Table of net spin moments per atom for crystals of space group Cmcm that contain oxygen

I calculated the net spin moments per atom of 6 crystals of space group Cmcm that contain oxygen with PBE, using SIESTA, and the table lists the results. Before these calculations I relaxed the crystal structures with a different method, PBEsol. Unlike the other columns, the mean atomic mass comes from the formula and not from any calculation.

| crystal | net moment per atom (μB) | mean atomic mass (u) |
|---|---|---|
| Fe4O5 | 1.6 | 33.71 |
| Mn2O3 | 1.5 | 31.57 |
| TiFeO3 | 0.8 | 30.34 |
| VCrO4 | 0.5 | 27.82 |
| Ti3O5 | 0.2 | 27.95 |
| CaIrO3 | 0.0 | 56.06 |

Knowing the net spin moment per atom of a crystal in this table tells little about its mean atomic mass. I find the largest net spin moment per atom for Fe4O5 and the smallest for CaIrO3, at 1.6 μB and 0.0 μB respectively.